# Table of longitudinal speed of sound and effective hole mass for crystals that contain titanium

For 8 crystals that contain titanium, longitudinal speed of sound and effective hole mass as calculated with r2SCAN using the unnamed plane-wave code.

| crystal | structure | longitudinal speed of sound (km/s) | hole mass (mₑ) |
|---|---|---|---|
| TiO2 | rutile | 9.63 | 2.557 |
| TiNiGe | half-Heusler | 6.52 | 0.799 |
| ZrTiPb2O6 | R3m | 4.66 | 0.666 |
| Ca2TiSnO6 | Pmm2 | 6.72 | 1.544 |
| TiMnIrGe | F-43m | 5.88 | 0.340 |
| TiAl2O5 | Cmcm | 9.60 | 1.054 |
| TiSiO4 | Cmmm | 10.65 | 1.760 |
| Ti2Pt2SiGe | P-4m2 | 5.34 | 0.655 |

Longitudinal speed of sound ranges from 4.66 km/s for ZrTiPb2O6 to 10.65 km/s for TiSiO4. Where effective hole mass is larger, longitudinal speed of sound is mostly higher as well. For ZrTiPb2O6 the effective hole mass is larger than for TiMnIrGe (0.666 mₑ, 0.340 mₑ), but the longitudinal speed of sound is lower (4.66 km/s, 5.88 km/s). 3 crystals contain germanium. Their mean longitudinal speed of sound is 5.91 km/s, that of the others 8.25 km/s.